# Maximum shift of a host atom and defect formation energy of carbon interstitials

Shown below are 16 carbon interstitials with their maximum shift of a host atom and defect formation energy. All values were calculated with PET-OMat-S using UPET 0.3.1.

```
crystal   crystal structure                                                                     defect  max. shift of a host atom (Å)  defect formation energy (eV)
Zr3HfN4              I4/mmm                                           C interstitial, cell of 33 atoms                           1.39                          4.18
Nb3Ge                 Pm-3n                                           C interstitial, cell of 33 atoms                           0.55                          1.36
CaMg14Mn               Amm2                                           C interstitial, cell of 33 atoms                           0.29                          0.55
TiN               NiAs type                                           C interstitial, cell of 37 atoms                           0.68                          5.04
YCdPt                  I4mm                                           C interstitial, cell of 28 atoms                           0.29                          2.05
Ta4Co2N               Fd-3m                                           C interstitial, cell of 29 atoms                           0.07                          0.15
CoNiSi4              P4/mmm                                           C interstitial, cell of 25 atoms                           0.37                          3.80
Pd                      fcc                                           C interstitial, cell of 28 atoms                           0.04                          0.30
Zr2Al                I4/mcm                                           C interstitial, cell of 25 atoms                           0.29                         -0.31
Ti3WCN                 Imm2                                           C interstitial, cell of 31 atoms                           0.10                         -1.66
Nb2SnC             P6_3/mmc                                           C interstitial, cell of 33 atoms                           0.22                          3.22
TiPdGe                P-62m                                           C interstitial, cell of 28 atoms                           0.20                          1.50
HfTiNbC3               P3m1                                           C interstitial, cell of 25 atoms                           0.34                          4.11
TiAl6W                 C2/m                                           C interstitial, cell of 25 atoms                           0.16                          1.42
ZrNb3C4                R-3m                                           C interstitial, cell of 33 atoms                           0.38                          4.29
CoSi2                I4/mmm  C interstitial, −1.2% biaxial strain in the (001) plane, cell of 25 atoms                           1.55                          3.14
```

Crystals with a higher defect formation energy tend to have a larger maximum shift of a host atom as well. The trend does not hold everywhere. Compared with the C interstitial in Nb3Ge, the C interstitial in Nb2SnC has a higher defect formation energy (3.22 eV against 1.36 eV), but its maximum shift of a host atom is smaller (0.22 Å against 0.55 Å).

Each defect is neutral, and its energy is given for exchange of atoms with the pure elements.